For 14 films that contain nitrogen, the surface energy, mean nearest-neighbour distance and density of states near the Fermi level given below were calculated with PBE using VASP.

| crystal | crystal structure | film | surface energy (J/m²) | mean nearest-neighbour distance (Å) | DOS within 0.2 eV of the Fermi level (states/eV per atom) |
|---|---|---|---|---|---|
| VMoN2(11-20) | P-6m2 | 5.6 Å | 2.502 | 2.01 | 0.72 |
| HfTiN2(010) | Pmmn | 6.6 Å | 1.355 | 2.13 | 0.39 |
| TiNb2CN2(10-10) | P-3m1 | 5.4 Å | 2.294 | 1.99 | 0.53 |
| WSiN2(11-20) | P3m1 | 8.7 Å | 1.785 | 1.83 | 0.11 |
| ZrTiN2(10-10) | R-3m | 3.6 Å | 2.478 | 2.05 | 0.71 |
| TiNbN2(11-20) | P-6m2 | 7.3 Å | 2.487 | 2.08 | 0.50 |
| ZrHfN2(110) | P4/mmm | 6.9 Å | 1.401 | 2.22 | 0.37 |
| Zr2HfN3(001) | I4/mmm | 13.7 Å | 1.498 | 2.24 | 0.34 |
| TiN(110) | rock salt | 13.5 Å | 2.617 | 2.07 | 0.44 |
| TaVN2(11-20) | P-6m2 | 8.6 Å | 2.918 | 2.05 | 0.65 |
| HfTiCN(110) | P4/mmm | 4.4 Å | 1.596 | 2.14 | 0.34 |
| NbMoN2(11-20) | P-6m2 | 8.9 Å | 1.577 | 2.10 | 0.43 |
| HfWN2(11-20) | P-6m2 | 8.9 Å | 1.642 | 2.11 | 0.53 |
| HfMoN2(11-20) | P-6m2 | 9.0 Å | 1.336 | 2.11 | 0.63 |

The surface energy broadly runs against the mean nearest-neighbour distance: crystals whose mean nearest-neighbour distance is larger mostly have a lower surface energy. Although the mean nearest-neighbour distance of TiN(110) is larger than that of WSiN2(11-20) (2.07 Å against 1.83 Å), its surface energy is higher (2.617 J/m² against 1.785 J/m²). The tendency likewise fails for Zr2HfN3(001) and HfMoN2(11-20), since Zr2HfN3(001) combines the larger mean nearest-neighbour distance, 2.24 Å against 2.11 Å, with a higher surface energy, 1.498 J/m² against 1.336 J/m². The mean nearest-neighbour distance ranges from 1.83 Å for WSiN2(11-20) to 2.24 Å for Zr2HfN3(001).